The table gives calculated band gaps for 13 crystals of space group P-4m2. The calculations were done in GPAW at the SCAN level. We did not relax the structures in this step. They had already been relaxed with PBEsol. Unlike the other columns, the mean atomic mass is taken from the formula and not from the calculations.

```
crystal     mean atomic mass (u)  band gap (eV)
TiSiC2                      25.0          0.873
AlBP2                       24.9          0.912
HgZnTe2                    130.3          0.268
Zn2TeSe                     84.3          1.383
Ti2Pt2SnPb                 135.3          1.008
Si2GeC                      35.2          0.000
Hg2TeSe                    151.9          0.000
ZrHf3O8                     62.9          4.968
GeSiC2                      31.2          1.786
LuTaO4                      70.0          2.479
YNbO4                       41.0          2.175
Zr3HfO8                     48.3          4.776
Cd2TeSe                    107.8          0.822
```

Comparing the band gap with the mean atomic mass does not show a clear pattern for these crystals.